# Data brief: volume per atom, density and formation energy of crystals of three elements

Calculations with PBE+D3(BJ) in GPAW gave the volume per atom, density and formation energy of 9 crystals of three elements, which are listed in the table. The mean atomic mass in the table was not a calculated result but followed from the formula.

| crystal | structure | volume per atom (Å³) | density (g/cm³) | mean atomic mass (u) | formation energy (eV/atom) |
|---|---|---|---|---|---|
| ZrW3Se8 | P-6m2 | 20.777 | 8.489 | 106.2 | −0.6676 |
| LiInTe2 | P3m1 | 31.580 | 4.955 | 94.2 | −0.5152 |
| TiPtSe4 | C2/m | 20.740 | 7.457 | 93.1 | −0.6503 |
| HfPtS4 | P2/m | 19.808 | 7.011 | 83.6 | −0.9888 |
| Mo4Se7S | R3m | 19.341 | 6.930 | 80.7 | −0.7245 |
| SnSeS | C2/m | 24.086 | 5.279 | 76.6 | −0.4573 |
| ReMo3S8 | Pmm2 | 17.123 | 5.904 | 60.9 | −0.8703 |
| TiWO4 | P-6m2 | 11.373 | 7.196 | 49.3 | −2.1726 |
| SiSeS | Ima2 | 25.377 | 3.034 | 46.4 | −0.5517 |

Where the formation energy was higher, the volume per atom was usually larger too. TiPtSe4 (formation energy −0.6503 eV/atom, volume per atom 20.740 Å³) and ZrW3Se8 (formation energy −0.6676 eV/atom, volume per atom 20.777 Å³) did not fit: the crystal with the higher formation energy had the smaller volume per atom. The volume per atom was largest for LiInTe2, with 31.580 Å³, and smallest for TiWO4, with 11.373 Å³.